# Films that contain calcium, calculated surface energy and electron affinity

All values in this table were calculated with PBEsol, using GPAW. It covers the surface energy and electron affinity of 7 films that contain calcium.

| crystal | crystal structure | film | surface energy (J/m²) | electron affinity (eV) |
|---|---|---|---|---|
| CaMgSi(010) | Pnma | 8.8 Å | 1.061 | 3.040 |
| Ca3AsN(001) | Pnma | 6.7 Å | 0.829 | 1.602 |
| Sr2Ca2SiGe(100) | Pmn2_1 | 7.4 Å | 0.821 | 2.998 |
| CaH2(010) | Pnma | 7.1 Å | 0.743 | 1.404 |
| CaMgO4(001) | P2_1/c | 5.2 Å | 0.699 | 1.521 |
| BaCa2S3(11-20) | P-3m1 | 4.1 Å | 0.664 | 1.812 |
| SrCaF4(11-20) | R-3m | 4.0 Å | 0.494 | 1.145 |

CaMgSi(010) came out with the highest surface energy, 1.061 J/m². At the other end, SrCaF4(11-20) gave 0.494 J/m². Crystals with a larger electron affinity generally had a higher surface energy as well.

Against the tendency, BaCa2S3(11-20) shows a larger electron affinity than CaH2(010) (1.812 eV vs. 1.404 eV), while its surface energy is lower (0.664 J/m² vs. 0.743 J/m²). CaMgSi(010) (3.040 eV) and Sr2Ca2SiGe(100) (2.998 eV) were nearly equal in electron affinity. The surface energy, however, was 1.061 J/m² for CaMgSi(010) and 0.821 J/m² for Sr2Ca2SiGe(100).